## Single layers: ionisation energy and electron affinity

The table below lists the ionisation energy and electron affinity of 11 single layers, calculated with optB86b-vdW in VASP. All calculations use structures relaxed beforehand with PBEsol.

```json
[
  {"crystal": "InClO", "ionisation energy (eV)": 7.792, "electron affinity (eV)": 5.009},
  {"crystal": "Hf3SeS5", "ionisation energy (eV)": 6.895, "electron affinity (eV)": 5.880},
  {"crystal": "Zr3SnS8", "ionisation energy (eV)": 6.609, "electron affinity (eV)": 6.582},
  {"crystal": "Hf3SnS8", "ionisation energy (eV)": 6.587, "electron affinity (eV)": 6.488},
  {"crystal": "HfSe2", "ionisation energy (eV)": 6.465, "electron affinity (eV)": 5.620},
  {"crystal": "ZrTi2S6", "ionisation energy (eV)": 6.018, "electron affinity (eV)": 5.783},
  {"crystal": "TiFeCl6", "ionisation energy (eV)": 5.871, "electron affinity (eV)": 5.812},
  {"crystal": "PtSn2Se4S2", "ionisation energy (eV)": 5.813, "electron affinity (eV)": 4.803},
  {"crystal": "GeS", "ionisation energy (eV)": 4.627, "electron affinity (eV)": 3.315},
  {"crystal": "Ge2SeS", "ionisation energy (eV)": 4.497, "electron affinity (eV)": 3.380},
  {"crystal": "Ge4Se3S", "ionisation energy (eV)": 4.425, "electron affinity (eV)": 3.423}
]
```

In general, a higher ionisation energy goes with a larger electron affinity in this table, though not in every case. For InClO and Hf3SnS8, the tendency is reversed. Although InClO has the higher ionisation energy (7.792 eV against 6.587 eV), its electron affinity of 5.009 eV is smaller than that of Hf3SnS8, 6.488 eV.